Crystals of the CsCl type: Poisson's ratio and lattice parameter a

We list below the Poisson's ratio and lattice parameter a of 11 crystals of the CsCl type. None of these numbers is measured: all come from PBE calculations run in VASP.

| crystal | Poisson's ratio | a (Å) |
|---|---|---|
| CaLi | 0.28 | 3.97 |
| KCl | 0.30 | 3.84 |
| LaAg | 0.37 | 3.83 |
| YZn | 0.27 | 3.58 |
| ScCu | 0.30 | 3.26 |
| CuHg | 0.40 | 3.24 |
| MnZn | 0.35 | 3.00 |
| ZnCu | 0.37 | 2.97 |
| RuSi | 0.32 | 2.94 |
| FeCo | 0.29 | 2.84 |
| BeCo | 0.25 | 2.59 |

For these crystals, the Poisson's ratio does not rise or fall in any regular way with the lattice parameter a. Of all the crystals in the table, CuHg has the highest Poisson's ratio, 0.40, and BeCo the lowest, 0.25. The lattice parameter a hardly differs between KCl (3.84 Å) and LaAg (3.83 Å). Their Poisson's ratios, however, are quite different, 0.30 against 0.37. The 3 crystals that contain copper have a mean Poisson's ratio of 0.36, the others one of 0.30.